## Calculated band gap, electron affinity and ionisation energy for films that contain scandium

I ran HSE06 calculations in VASP 6.6.1 for 7 films that contain scandium, and the table collects the resulting band gap, electron affinity and ionisation energy. The atomic positions and cells had been relaxed with PBEsol before I ran these calculations.

| crystal | crystal structure | film | band gap (eV) | electron affinity (eV) | ionisation energy (eV) |
|---|---|---|---|---|---|
| YScInN3(001) | – | 10 Å, Y at the surface | 1.315 | 1.9 | 3.3 |
| MgScGa(110) | – | 9 Å, Sc at the surface | 0.414 | 3.8 | 4.2 |
| YSc2InN4(100) | I4/mmm | 11.6 Å | 2.017 | 2.3 | 4.3 |
| ScInS2(11-20) | – | 7 Å, S at the surface | 1.410 | 3.8 | 5.2 |
| Sc2GaInO6(10-10) | P-3m1 | 5.8 Å | 2.844 | 4.0 | 6.9 |
| Sc2TiSiO7(010) | Cm | 13.0 Å | 5.584 | 1.8 | 7.4 |
| ScAl2InO6(010) | P2_1/c | 7.7 Å | 4.010 | 3.4 | 7.4 |

Crystals with a larger band gap mostly turn out to have a higher ionisation energy as well. YScInN3(001) and MgScGa(110) break the pattern. With 1.315 eV, YScInN3(001) has the larger band gap (against 0.414 eV for MgScGa(110)), while its ionisation energy of 3.3 eV is lower than the 4.2 eV of MgScGa(110).